In the table, 15 crystals that contain nitrogen appear with their formation energy, mean nearest-neighbour distance and minimum direct gap. Each value was calculated with rev-vdW-DF2 in Quantum ESPRESSO.

| crystal | structure | formation energy (eV/atom) | mean nearest-neighbour distance (Å) | minimum direct gap (eV) |
|---|---|---|---|---|
| B6PN5 | P-62m | -0.8827 | 1.500 | 1.12 |
| AlBN2 | Pmma | -0.8984 | 1.543 | 2.64 |
| AlBN2 | P-62m | -1.0182 | 1.559 | 2.65 |
| GaBN2 | P-62m | -0.5875 | 1.566 | 2.42 |
| InB2N3 | R-3c | -0.6071 | 1.568 | 2.19 |
| B4PN3 | P-6m2 | -0.3019 | 1.577 | 0.22 |
| AlB3SbN3 | Imm2 | -0.4437 | 1.595 | 1.80 |
| AlBN2 | R3m | -1.0891 | 1.649 | 4.01 |
| AlBN2 | P-3m1 | -0.5125 | 1.663 | 2.03 |
| ScBN2 | R3m | -0.8312 | 1.706 | 2.59 |
| YAlB2N4 | P3m1 | -0.4399 | 1.751 | 0.92 |
| AlB3PN3 | P-6m2 | 1.3743 | 1.788 | 0.38 |
| ScBN2 | P3m1 | -0.6780 | 1.819 | 2.35 |
| Al2B2AsN3 | P-6m2 | 1.2553 | 1.904 | 0.65 |
| Ge2NCl | Pmn2_1 | -0.2546 | 2.151 | 1.06 |

Reading down the column, we found the largest minimum direct gap for AlBN2 (R3m) (4.01 eV) and the smallest minimum direct gap for B4PN3 (0.22 eV). Crystals with a higher formation energy mostly had a smaller minimum direct gap, though the tendency was not strict. For GaBN2 compared with B6PN5, the tendency was reversed. The formation energy was -0.5875 eV/atom against -0.8827 eV/atom, while the minimum direct gap was 2.42 eV against 1.12 eV, so GaBN2 had the higher formation energy and still the larger minimum direct gap. Another departure appeared when Al2B2AsN3 was compared with B4PN3. Although Al2B2AsN3 had a higher formation energy (1.2553 eV/atom versus -0.3019 eV/atom), the minimum direct gap we obtained for it, 0.65 eV, was larger than that of B4PN3, which was 0.22 eV. The 3 crystals that contain phosphorus had a mean minimum direct gap of 0.57 eV, against 2.11 eV for the rest. A useful comparison was that of B6PN5 with AlBN2 (Pmma). Their formation energies of -0.8827 eV/atom and -0.8984 eV/atom were almost equal, while their minimum direct gaps of 1.12 eV and 2.64 eV were not.

It should be kept in mind that calculations like these do not show whether all of these crystals can be made. Some exist only on paper.